Here are 14 crystals of space group F-43m together with their mean nearest-neighbour distance, formation energy and density. These values are calculated, not measured: the method is MACE-MPA-0, and the program is MACE 0.3.16.

| crystal | mean nearest-neighbour distance (Å) | formation energy (eV/atom) | density (g/cm³) |
|---|---|---|---|
| MgAu4Sn | 2.96 | -0.15 | 12.4 |
| Fe2PtSn | 2.70 | -0.06 | 11.6 |
| MnAgPtSn | 2.83 | -0.16 | 11.4 |
| LiScIr4O8 | 2.06 | -1.21 | 9.6 |
| GeSnPb8C6 | 2.43 | 1.21 | 8.7 |
| Mn2CoSn | 2.62 | 0.03 | 8.6 |
| MnCoRuSi | 2.51 | -0.42 | 8.3 |
| Ta4GaSe8 | 2.52 | -0.78 | 8.1 |
| BaNaRePbO6 | 2.15 | -1.97 | 7.4 |
| CaZrSnPbO6 | 2.23 | -2.40 | 6.5 |
| NaLaHfTiO6 | 2.14 | -3.24 | 6.3 |
| BaCaYSbO6 | 2.22 | -2.73 | 5.4 |
| BaMgZrTiO6 | 2.16 | -2.94 | 4.9 |
| Li2AlAg | 2.73 | -0.25 | 4.0 |

There is a clear tendency here: where the formation energy is higher, the mean nearest-neighbour distance is usually larger too. A departure from this is found for GeSnPb8C6 and Li2AlAg. Although the formation energy of GeSnPb8C6 is higher (1.21 eV/atom versus -0.25 eV/atom), its mean nearest-neighbour distance is smaller (2.43 Å versus 2.73 Å). Of all the crystals listed, GeSnPb8C6 has the highest formation energy, 1.21 eV/atom, while NaLaHfTiO6 has the lowest, -3.24 eV/atom. If we pick out the 6 crystals that contain oxygen, their mean formation energy is -2.42 eV/atom, compared with -0.07 eV/atom for the remaining ones.